## A table of distance to the site's neighbours and change in volume per atom for point defects in crystals that contain tin

In the table that follows, each of 7 point defects in crystals that contain tin is listed with its distance to the site's neighbours and change in volume per atom, as calculated in SIESTA 5.4.2 with LDA.

| crystal | crystal structure | defect | mean distance to neighbours (Å) | change in volume (%) |
|---|---|---|---|---|
| TiSnO4 | Cmmm | V-doped, cell of 24 atoms | 1.930 | −0.7 |
| Sr2HfSnO6 | I4/m | Pb-doped, cell of 40 atoms | 2.131 | 1.3 |
| SnSeS | P3m1 | 25% P, +0.75% biaxial strain in the (0001) plane | 2.603 | −6.4 |
| TiSnSe2S2 | P3m1 | 25% P | 2.654 | −1.7 |
| ZnSnSb2 | I-42d | 25% Al | 2.658 | −2.9 |
| Si4Ge3Sn | Pm | 8.33% Bi | 2.687 | 2.3 |
| CuAg5Sn2 | P2_1/m | 12.5% Bi | 2.964 | 1.2 |

If we compare the change in volume per atom with the distance to the site's neighbours, no clear pattern emerges from these crystals. The distance to the site's neighbours ranges from 1.930 Å for V-doped TiSnO4 up to 2.964 Å for CuAg5Sn2 with 12.5% Bi.